For 11 crystals of space group F-43m, the Young's modulus and bulk modulus were calculated with MACE-MPA-0 using MACE 0.3.16, and the results are collected in the table below. The mean atomic mass in the table is not a calculated result but follows directly from the chemical formula.

\begin{tabular}{lrrr}
\hline
crystal & Young's modulus (GPa) & mean atomic mass (u) & bulk modulus (GPa) \\
\hline
Mg4TiSnO8 & 181 & 28 & 144.82 \\
BaSnSO6 & 211 & 43 & 119.71 \\
TiAlFeCo & 280 & 47 & 190.77 \\
ZnCuRh4O8 & 113 & 48 & 158.41 \\
BaSrTiSnO6 & 233 & 49 & 150.37 \\
MnAlFeNi & 201 & 49 & 157.16 \\
SiSn6O8 & 29 & 58 & 25.16 \\
FeMo4Se8 & 101 & 82 & 84.49 \\
LiNiRhBi & 45 & 94 & 101.26 \\
Ni4CuAgTe8 & 43 & 102 & 60.14 \\
ScTaZnRe & 175 & 119 & 171.06 \\
\hline
\end{tabular}

Of the crystals listed, TiAlFeCo has the highest bulk modulus (190.77 GPa) and SiSn6O8 the lowest (25.16 GPa). On the whole, the Young's modulus tends to rise with the bulk modulus. For ZnCuRh4O8 and BaSnSO6 the pattern is reversed: ZnCuRh4O8 has the higher bulk modulus (158.41 GPa vs 119.71 GPa) but the lower Young's modulus (113 GPa vs 211 GPa).